For 12 indium vacancies I calculated the defect formation energy and outward shift of the neighbours with PBEsol, using VASP 6.6.1, and collected the results below.

| crystal | crystal structure | defect | defect formation energy (eV) | mean outward shift of neighbours (Å) |
|---|---|---|---|---|
| Na3In2Ag | Fd-3m | In vacancy, cell of 23 atoms | 1.0 | -0.03 |
| InCuO2 | P6_3/mmc | In vacancy, cell of 31 atoms | 6.1 | 0.20 |
| VInC2 | R3m | In vacancy, cell of 27 atoms | 4.6 | 0.01 |
| In6SbAsP4 | Pm | In vacancy (site 1 of 6), cell of 23 atoms | 3.8 | -0.17 |
| GaIn5As6 | Amm2 | In vacancy (next to 6 As), cell of 23 atoms | 0.8 | -0.04 |
| In2AsP | P3m1 | In vacancy (next to 1 As and 3 P), cell of 35 atoms | 3.7 | -0.26 |
| In8As7P | I-42m | In vacancy (next to 3 As and 1 P), cell of 31 atoms | 3.4 | -0.32 |
| AlIn2N3 | Cmc2_1 | In vacancy (site 2 of 2), cell of 23 atoms | 6.4 | 0.19 |
| In2CdO4 | Imma | In vacancy (6-fold site), cell of 27 atoms | 8.3 | 0.21 |
| In4CuAg | I422 | In vacancy, cell of 23 atoms | 0.8 | -0.05 |
| In2SbP | P3m1 | In vacancy (next to 1 P and 3 Sb), cell of 35 atoms | 1.6 | -0.52 |
| AlInCu2O4 | P-3m1 | In vacancy, cell of 31 atoms | 5.2 | 0.09 |

For the 3 crystals that contain oxygen, the defect formation energy averages 6.5 eV. The others average 2.9 eV. As a rule, though with exceptions, the outward shift of the neighbours is larger where the defect formation energy is higher. This does not hold for the In vacancy in In8As7P and the In vacancy in GaIn5As6, though: the defect formation energy of the In vacancy in In8As7P is higher (3.4 eV compared with 0.8 eV), yet its outward shift of the neighbours is smaller than that of the In vacancy in GaIn5As6 (-0.32 Å compared with -0.04 Å).

These are neutral defects, and the energies assume atoms are taken from or returned to the pure elements.